The following table summarizes the density and lattice parameter a of 6 crystals of the CsCl type, as calculated with VASP at the PBE level. No calculation is involved in the mean atomic mass, which is fixed by the formula of each compound.

| crystal | density (g/cm³) | a (Å) | mean atomic mass (u) |
|---|---|---|---|
| CoSi | 6.70 | 2.780 | 44 |
| SrCa | 2.21 | 4.578 | 64 |
| GeBr | 5.37 | 3.613 | 76 |
| LiSm | 4.82 | 3.784 | 79 |
| ErCl | 7.73 | 3.518 | 101 |
| GaIr | 15.17 | 3.061 | 131 |

The largest lattice parameter a in the table is found for SrCa (4.578 Å), and the smallest for CoSi (2.780 Å). In most cases, the lattice parameter a is smaller where the density is higher. Contrary to this tendency, ErCl has a higher density than CoSi (7.73 g/cm³ against 6.70 g/cm³), while its lattice parameter a is larger (3.518 Å against 2.780 Å). With PBE, the calculated volumes typically exceed the measured ones by a small amount, which leads to slightly underestimated densities.